This table covers 13 carbon-doped crystals. Their distance to the site's neighbours and substitution energy were calculated in UPET 0.3.1 at the PET-OMat-S level.

```json
[
  {"crystal": "B6AsP5", "crystal structure": "Cm", "defect": "C-doped, cell of 36 atoms", "mean distance to neighbours (Å)": 1.7142, "substitution energy (eV)": 1.86},
  {"crystal": "Ge3N4", "crystal structure": "P31c", "defect": "C-doped, cell of 28 atoms", "mean distance to neighbours (Å)": 1.9073, "substitution energy (eV)": 2.32},
  {"crystal": "AlAs", "crystal structure": "zinc blende", "defect": "C-doped, cell of 32 atoms", "mean distance to neighbours (Å)": 2.0168, "substitution energy (eV)": 1.71},
  {"crystal": "Al3GaSb2P2", "crystal structure": "P-4m2", "defect": "C-doped, cell of 32 atoms", "mean distance to neighbours (Å)": 2.0449, "substitution energy (eV)": 2.06},
  {"crystal": "AlGa3P4", "crystal structure": "P-4m2", "defect": "C-doped, cell of 32 atoms", "mean distance to neighbours (Å)": 2.0488, "substitution energy (eV)": 2.52},
  {"crystal": "SiGe", "crystal structure": "P2/m", "defect": "C-doped, cell of 24 atoms", "mean distance to neighbours (Å)": 2.0656, "substitution energy (eV)": 1.80},
  {"crystal": "Mo3B2", "crystal structure": "P4/mbm", "defect": "C-doped, cell of 30 atoms", "mean distance to neighbours (Å)": 2.0844, "substitution energy (eV)": 1.78},
  {"crystal": "Ti3CrN4", "crystal structure": "P4/mmm", "defect": "C-doped, cell of 32 atoms", "mean distance to neighbours (Å)": 2.1070, "substitution energy (eV)": 1.64},
  {"crystal": "ZrBrN", "crystal structure": "–", "defect": "C-doped, sheet, cell of 24 atoms", "mean distance to neighbours (Å)": 2.1574, "substitution energy (eV)": 3.54},
  {"crystal": "MoN", "crystal structure": "P6_3/mmc", "defect": "C-doped, cell of 32 atoms", "mean distance to neighbours (Å)": 2.1658, "substitution energy (eV)": 0.39},
  {"crystal": "WMo3N4", "crystal structure": "P-3m1", "defect": "C-doped, cell of 32 atoms", "mean distance to neighbours (Å)": 2.1800, "substitution energy (eV)": 0.29},
  {"crystal": "Hf3VN4", "crystal structure": "Cmmm", "defect": "C-doped, cell of 32 atoms", "mean distance to neighbours (Å)": 2.2040, "substitution energy (eV)": 1.38},
  {"crystal": "ZnTe", "crystal structure": "zinc blende", "defect": "C-doped, cell of 32 atoms", "mean distance to neighbours (Å)": 2.4719, "substitution energy (eV)": 5.28}
]
```

For these crystals, knowing the substitution energy says little about the distance to the site's neighbours. The highest substitution energy in the table belongs to C-doped ZnTe (5.28 eV), the lowest to C-doped WMo3N4 (0.29 eV). Taken as a group, the 3 crystals that contain molybdenum have a mean substitution energy of 0.82 eV, while the others have one of 2.41 eV. All defects are taken as neutral. Their energies refer to atoms exchanged with the pure elements.